For 7 crystals of space group Im-3m we calculated the bulk modulus and lattice parameter a with HSE06, using the unnamed code, and the results are collected in the following table.

| crystal | bulk modulus (GPa) | a (Å) |
|---|---|---|
| GaNi4Ge3 | 156.6 | 5.82 |
| InNi4Ge3 | 144.4 | 5.95 |
| MnNi4Ge3 | 163.6 | 5.82 |
| AlNi4Ge3 | 159.2 | 5.80 |
| Hf3VCo4 | 138.2 | 6.28 |
| HfV3Co4 | 159.1 | 5.99 |
| Al3Ni4Ge | 175.6 | 5.74 |

Of the crystals in the table, Al3Ni4Ge has the highest bulk modulus, at 175.6 GPa, and Hf3VCo4 has the lowest bulk modulus, at 138.2 GPa. As a rule of thumb for this table, the bulk modulus is lower in crystals whose lattice parameter a is larger. Not every pair fits. MnNi4Ge3 has a lattice parameter a of 5.82 Å and AlNi4Ge3 one of 5.80 Å, so the lattice parameter a of MnNi4Ge3 is larger, but the bulk modulus of MnNi4Ge3 is higher: 163.6 GPa, compared with 159.2 GPa for AlNi4Ge3.